Using rSCAN as implemented in GPAW, we computed the band gaps of 7 crystals of two elements, and the table shows them side by side. Before these calculations, the crystal structures were relaxed with r2SCAN+rVV10. One column stands apart: the mean atomic mass follows from the composition, not from the calculations.

| crystal | structure | band gap (eV) | mean atomic mass (u) |
|---|---|---|---|
| MoTe2 | P6_3/mmc | 0.9 | 117.0 |
| WSe3 | Cmcm | 0.0 | 105.2 |
| SCl6 | Im-3m | 0.0 | 35.0 |
| MoSe3 | Cmcm | 0.0 | 83.2 |
| TlI | Cmcm | 2.4 | 165.6 |
| MoCl6 | Im-3m | 1.4 | 44.1 |
| TlI | rock salt | 2.3 | 165.6 |

Crystals with a higher mean atomic mass tend to have a larger band gap as well. WSe3 and MoCl6 do not fit the pattern. The mean atomic mass of WSe3, 105.2 u, is higher than that of MoCl6, 44.1 u, but its band gap is smaller: 0.0 eV versus 1.4 eV.